The density of states near the Fermi level and work function of films with (100) faces that contain germanium

The table below collects the density of states near the Fermi level and work function of 15 films with (100) faces that contain germanium, all of them calculated with PBEsol in GPAW 26.7.0. All structures had first been relaxed with PBE, and the present calculations were carried out on these relaxed structures.

<table>
<tr><th>crystal</th><th>crystal structure</th><th>film</th><th>DOS within 0.2 eV of the Fermi level (states/eV per atom)</th><th>work function (eV)</th></tr>
<tr><td>Ru4Si2GePb(100)</td><td>–</td><td>10 Å, Pb at the surface</td><td>0.849</td><td>4.16</td></tr>
<tr><td>WMo3Si2Ge2(100)</td><td>–</td><td>10 Å, W at the surface</td><td>0.735</td><td>4.44</td></tr>
<tr><td>WMoSi2Ge2(100)</td><td>–</td><td>8 Å, Ge at the surface</td><td>0.678</td><td>4.51</td></tr>
<tr><td>RhGe(100)</td><td>–</td><td>9 Å, Ge at the surface</td><td>0.677</td><td>4.73</td></tr>
<tr><td>Rh3Ge2As(100)</td><td>–</td><td>9 Å, As at the surface</td><td>0.620</td><td>4.84</td></tr>
<tr><td>Rh3SiGe2(100)</td><td>–</td><td>9 Å, Si at the surface</td><td>0.614</td><td>4.95</td></tr>
<tr><td>WMoSi2GeSn(100)</td><td>–</td><td>8 Å, Sn at the surface</td><td>0.597</td><td>4.48</td></tr>
<tr><td>NiGe(100)</td><td>Pnma</td><td>8.1 Å</td><td>0.572</td><td>4.69</td></tr>
<tr><td>TiTaSi2Ge2(100)</td><td>C2</td><td>6.5 Å</td><td>0.571</td><td>4.40</td></tr>
<tr><td>ZrPtGe2(100)</td><td>Pmn2_1</td><td>8.2 Å</td><td>0.531</td><td>4.18</td></tr>
<tr><td>WSiGe(100)</td><td>Cmcm</td><td>9.3 Å</td><td>0.519</td><td>4.51</td></tr>
<tr><td>PtGe(100)</td><td>Pnma</td><td>8.7 Å</td><td>0.451</td><td>4.87</td></tr>
<tr><td>Pt2SiGe(100)</td><td>Pmn2_1</td><td>7.3 Å</td><td>0.432</td><td>4.81</td></tr>
<tr><td>Pd2SiGe(100)</td><td>Pmn2_1</td><td>3.5 Å</td><td>0.422</td><td>4.88</td></tr>
<tr><td>LaPt2SiGe(100)</td><td>P4/nmm</td><td>8.7 Å</td><td>0.376</td><td>4.11</td></tr>
</table>

The work function and the density of states near the Fermi level of these crystals do not appear to be related in any clear way. Among these crystals the work function is largest for Rh3SiGe2(100), at 4.95 eV, and smallest for LaPt2SiGe(100), at 4.11 eV.

A similar work function does not imply a similar density of states near the Fermi level, as Ru4Si2GePb(100) and ZrPtGe2(100) show: their work functions of 4.16 eV and 4.18 eV nearly coincide, while their densities of states near the Fermi level are 0.849 states/eV per atom and 0.531 states/eV per atom. Among the 3 crystals that contain rhodium, the work function is 4.84 eV on average, while the remaining crystals give a mean of 4.50 eV.